The table lists the volume per atom and net spin moment per atom of 10 crystals that contain iron, calculated with PBEsol in the unnamed code.

| crystal | structure | volume per atom (Å³) | net moment per atom (μB) |
|---|---|---|---|
| Al2Fe6C | P4/mmm | 10.75 | 1.081 |
| BaFeO3 | cubic perovskite | 11.74 | 0.704 |
| Mn2Fe2Co | C2/m | 10.72 | 1.602 |
| MnFe2Ni9 | P-3m1 | 10.68 | 1.196 |
| Mn2Fe3Ni4Pt3 | Pm | 12.21 | 1.431 |
| Fe4TeSeO12 | Cmmm | 9.51 | 0.316 |
| Fe4SiGe3 | R3 | 11.80 | 0.493 |
| FeCo2Ni3 | C2/m | 10.54 | 1.319 |
| Fe2Ni4Pt3 | C2/m | 12.30 | 1.045 |
| Fe3Si | Pm-3n | 10.95 | 1.516 |

In this set, the net spin moment per atom is no guide to the volume per atom. The largest volume per atom belongs to Fe2Ni4Pt3, at 12.30 Å³. The smallest volume per atom belongs to Fe4TeSeO12, at 9.51 Å³.